Below are work function and density of states near the Fermi level for 10 films that contain nitrogen. The values come from PBEsol calculations run in GPAW.

```
crystal         crystal structure                    film  work function (eV)  DOS within 0.2 eV of the Fermi level (states/eV per atom)
Hf2W2N5(010)                 C2/m                   8.5 Å                3.12                                                       0.26
ZrHfN2(110)                P4/mmm                   6.8 Å                2.30                                                       0.35
Hf4CN2(100)                 I-4m2                   6.8 Å                3.03                                                       0.37
Zr2HfN3(10-10)                  –  8 Å, Hf at the surface                3.72                                                       0.38
Ta2VN3(10-11)               P-62m                   9.6 Å                3.92                                                       0.41
ZrMoN2(11-20)               P-6m2                   8.8 Å                3.84                                                       0.50
TiWN2(11-20)                P-6m2                   8.5 Å                4.34                                                       0.54
RuAsN(100)                 Pmn2_1                   7.1 Å                4.47                                                       0.55
TaVN2(100)                   Imm2                   7.1 Å                4.30                                                       0.67
Ti3N2(0001)                  R-3c                   7.2 Å                4.67                                                       0.88
```

Of all entries, Ti3N2(0001) shows the highest density of states near the Fermi level (0.88 states/eV per atom) and Hf2W2N5(010) the lowest (0.26 states/eV per atom). Crystals with a larger work function mostly have a higher density of states near the Fermi level as well. Against the trend, Hf2W2N5(010) has a larger work function than ZrHfN2(110), 3.12 eV against 2.30 eV, and a density of states near the Fermi level that is lower, 0.26 states/eV per atom against 0.35 states/eV per atom.